Single layers, with calculated density of states near the Fermi level and work function

The table below lists the density of states near the Fermi level and work function of 9 single layers, all calculated with PBEsol in Quantum ESPRESSO. The geometries were taken from an earlier relaxation performed with PBE.

```
crystal     DOS within 0.2 eV of the Fermi level (states/eV per atom)  work function (eV)
ZrHfTe2Se2                                                      0.166               5.023
YCI                                                             0.297               4.498
MoTeSe                                                          0.319               4.761
NbMoTe4                                                         0.358               4.860
NbWS4                                                           0.444               5.963
ReMoSe4                                                         0.465               4.364
VPt2Te6                                                         0.525               4.791
ReMoS4                                                          0.539               4.540
VPt2Se6                                                         0.573               5.288
```

Within this table, knowing the work function of a crystal gives little indication of its density of states near the Fermi level. Although their work functions are almost equal, at 4.498 eV and 4.540 eV, YCI and ReMoS4 differ markedly in density of states near the Fermi level: 0.297 states/eV per atom against 0.539 states/eV per atom. Splitting the table by whether the crystals contain tellurium gives mean densities of states near the Fermi level of 0.342 states/eV per atom for those 4 and 0.464 states/eV per atom for the rest.